This table gives calculated values of volume per atom and formation energy for 14 crystals of space group Cmmm. The calculations were done with optB88-vdW in SIESTA 5.4.2.

```
crystal      volume per atom (Å³)  formation energy (eV/atom)
Al3InN4                     9.844                       −1.08
Zn2SiO4                     9.958                       −2.03
IrRuO4                     10.774                       −1.26
Sc2AlInN4                  11.263                       −1.54
Sc3InN4                    11.943                       −1.82
Zn2PbO4                    13.249                       −1.33
ZrNbNi4Si4                 13.559                       −0.62
ZrTiNi4Si4                 13.575                       −0.66
TiSi                       14.867                       −0.48
ZrTi2VSi4                  15.480                       −0.41
TiMo                       15.940                       −0.11
ZrTi2TaSi4                 16.209                       −0.39
ZrTi2NbSi4                 16.236                       −0.42
Rb2Pt3Se2S2                25.775                       −0.81
```

Broadly speaking, where the volume per atom is larger, the formation energy is higher as well. Compared with Al3InN4, Sc3InN4 has the larger volume per atom (11.943 Å³ against 9.844 Å³), yet its formation energy of −1.82 eV/atom is lower than the −1.08 eV/atom of Al3InN4. Compare Al3InN4 with Zn2SiO4. Their volume per atom is almost identical, at 9.844 Å³ and 9.958 Å³, yet the formation energy is −1.08 eV/atom for Al3InN4 and −2.03 eV/atom for Zn2SiO4.